Calculated density and lattice parameter a for crystals of space group P6_3/mmc that contain sulfur

We consider 12 crystals of space group P6_3/mmc that contain sulfur. Their density and lattice parameter a were calculated with VASP at the rev-vdW-DF2 level and are listed below. The mean atomic mass follows from the formula and is therefore not a calculated result.

| crystal | density (g/cm³) | a (Å) | mean atomic mass (u) |
|---|---|---|---|
| VS2 | 3.7 | 3.1583 | 38.35 |
| MoS2 | 5.0 | 3.1670 | 53.36 |
| WS2 | 7.6 | 3.1699 | 82.65 |
| RuS2 | 5.2 | 3.2906 | 55.06 |
| TiS2 | 3.3 | 3.3292 | 37.33 |
| HfS2 | 6.1 | 3.5136 | 80.87 |
| ZrS2 | 3.9 | 3.5562 | 51.78 |
| GaS | 3.9 | 3.6020 | 50.89 |
| SnS2 | 4.5 | 3.6088 | 60.94 |
| CuS | 4.7 | 3.7875 | 47.80 |
| InS | 4.6 | 3.8926 | 73.44 |
| PbS | 6.2 | 4.9849 | 119.63 |

In general, a higher mean atomic mass goes together with a higher density. ZrS2 and CuS form an exception: with mean atomic mass values of 51.78 u and 47.80 u, the density of ZrS2 (3.9 g/cm³) is lower than that of CuS (4.7 g/cm³).

The lower density of ZrS2 despite its heavier atoms is explained by its larger volume per atom, 22.246 Å³ compared with 16.948 Å³ for CuS. Of the crystals listed, WS2 has the highest density, 7.6 g/cm³, and TiS2 the lowest, 3.3 g/cm³. Consider the series TiS2 3.3 g/cm³, ZrS2 3.9 g/cm³, HfS2 6.1 g/cm³. Only one element differs from step to step, each time the next one down its group, and the density becomes larger at each step.